**Crystals of space group Pm: mean nearest-neighbour distance and formation energy from calculation**

Using VASP at the PBEsol level, the mean nearest-neighbour distance and formation energy were worked out for 14 crystals of space group Pm, as the table shows. The mean atomic mass in the table was not a result of the calculations. It followed directly from the chemical formula.

```
crystal,mean nearest-neighbour distance (Å),formation energy (eV/atom),mean atomic mass (u)
Ni2PtIrSi4,2.32,-0.675,77.1
CoIrSi,2.35,-0.524,93.1
Co2NiIrSi4,2.28,-0.655,60.1
Si10GeSn,2.37,0.052,39.3
CoNi6IrSi8,2.28,-0.619,51.7
Ni4Ir4Si5Ge3,2.36,-0.551,85.1
Hf3Pt4Si,2.57,-0.974,168.0
ZnAl2GeN4,1.87,-0.880,31.0
Al3Ga5Sb6As2,2.57,-0.143,81.9
FeNiP2Br2,2.25,-0.276,56.0
Cu4BiAs2PS4,2.26,-0.167,64.4
ZnGa2In2CdO8,2.01,-1.658,48.2
Zn2BeHgTe4,2.56,-0.279,106.3
Al3Ga2In5As10,2.50,-0.269,77.2
```

Broadly, the crystals with the higher mean atomic masses were also those with the larger mean nearest-neighbour distances. The tendency did not hold for Cu4BiAs2PS4 and Si10GeSn. Although Cu4BiAs2PS4 had the higher mean atomic mass, 64.4 u against 39.3 u, its mean nearest-neighbour distance was smaller (2.26 Å against 2.37 Å). The comparison of CoIrSi with Al3Ga2In5As10 turned up a further case. The mean atomic mass of CoIrSi was higher (93.1 u versus 77.2 u), and yet the mean nearest-neighbour distance of CoIrSi was smaller (2.35 Å versus 2.50 Å).